Crystals that contain tungsten compared by minimum optical phonon frequency and mean nearest-neighbour distance

The following table gives calculated values of minimum optical phonon frequency and mean nearest-neighbour distance for 9 crystals that contain tungsten. All values were obtained with MACE-MPA-0 in MACE.

```
crystal     structure  min. optical phonon at Γ (cm⁻¹)  mean nearest-neighbour distance (Å)
W2MoSi6          Fmmm                            118.1                                 2.61
WSi3O8           Pmm2                            100.3                                 1.81
Nb2WMo2        I4/mmm                             95.4                                 2.77
ZrWSi            Ima2                             75.8                                 2.63
Pt3Ir5WMo7         Pm                             68.7                                 2.71
HfWSn2O8         Pmmm                             65.4                                 2.09
AlIr2W        Heusler                            -40.7                                 2.68
Ta6WGe7          C2/m                            -56.8                                 2.62
ZrW3Si4        Cmc2_1                            -58.3                                 2.50
```

In these data, knowledge of the mean nearest-neighbour distance gives little indication of the minimum optical phonon frequency. At the extremes of the table are Nb2WMo2, whose mean nearest-neighbour distance of 2.77 Å is the largest mean nearest-neighbour distance listed, and WSi3O8, whose mean nearest-neighbour distance of 1.81 Å is the smallest mean nearest-neighbour distance.

Where the table lists a negative phonon frequency, the frequency is in fact imaginary, and the structure cannot be regarded as stable in this form.